I calculated the maximum zone-centre phonon frequency without LO shift, elastic constant C12 and elastic constant C33 of 15 crystals that contain iodine with PBE+D3(BJ), using VASP 6.6.1, and put the results in the table below.

```
crystal           max. phonon at Γ, no LO shift (cm⁻¹)  C12 (GPa)  C33 (GPa)
Na3HI2 (P4/mmm)                                    910       9.98         22
Zn2IN (P3m1)                                       581      41.21         65
LaIO (P4/nmm)                                      446      27.81         24
Mg2PI (R3m)                                        412      35.59         37
MgZnAsI (P3m1)                                     351      32.62         34
MgHgI4 (P-4m2)                                     299       3.52         15
Sc2Te2ICl (P3m1)                                   281      16.99         30
ScI3 (P-31m)                                       253       8.99         22
As2Te2ICl (P3m1)                                   241      21.80         36
HfAsI (P3m1)                                       214      19.76         48
Cu2ICl (P4mm)                                      203      13.46         24
Sb2Te2ICl (P3m1)                                   201      18.42         30
LaYGeI2 (R3m)                                      200      17.78         34
Bi2Te2ICl (P3m1)                                   176      17.69         26
CdI2 (R-3m)                                        133      15.19         22
```

I get the highest elastic constant C12 for Zn2IN, 41.21 GPa, and the lowest elastic constant C12 for MgHgI4, 3.52 GPa. Crystals with a higher elastic constant C12 mostly have a higher elastic constant C33 as well, though not in every case. It doesn't hold for every pair. For LaIO I get an elastic constant C12 of 27.81 GPa and an elastic constant C33 of 24 GPa, for LaYGeI2 an elastic constant C12 of 17.78 GPa and an elastic constant C33 of 34 GPa, so LaIO has the higher elastic constant C12 but its elastic constant C33 is lower. A further case is MgZnAsI against HfAsI. Although MgZnAsI has the higher elastic constant C12 (32.62 GPa vs. 19.76 GPa), the elastic constant C33 of MgZnAsI is lower than that of HfAsI, 34 GPa vs. 48 GPa. The elastic constant C12 drops steadily along As2Te2ICl 21.80 GPa, Sb2Te2ICl 18.42 GPa, Bi2Te2ICl 17.69 GPa, where the only change is one element moving down the group.